Table of transverse speed of sound and electronic permittivity for crystals of four elements

Here you will find 9 crystals of four elements, each with its transverse speed of sound and electronic permittivity as calculated in the unnamed plane-wave code at the PBEsol level.

```
crystal     structure  transverse speed of sound (km/s)  electronic relative permittivity
AlGaIn2O6       P-6m2                             3.647                               4.3
LaYV2O8           I-4                             3.240                               5.0
Mg2InAgS4       I-42m                             2.160                               5.6
Sc2AlIn2N5       R-3m                             4.380                               8.9
LiTaTeO6         Imma                             4.051                               3.9
Rb2IBrO6          R3m                             1.828                               3.3
Al2Ga2SiO8       C2/m                             4.543                               3.4
SrHf2PbO6        Imm2                             2.976                               5.4
Mg4SiSnO8       F-43m                             4.351                               3.4
```

The transverse speed of sound ranges from 1.828 km/s for Rb2IBrO6 up to 4.543 km/s for Al2Ga2SiO8. Knowing the transverse speed of sound of a crystal in this table tells you little about its electronic permittivity.

Take Sc2AlIn2N5 and Mg4SiSnO8: their transverse speed of sound hardly differs (4.380 km/s versus 4.351 km/s), yet their electronic permittivity is 8.9 and 3.4. For the 3 crystals that contain aluminium, the mean transverse speed of sound is 4.190 km/s, while the other crystals average 3.101 km/s.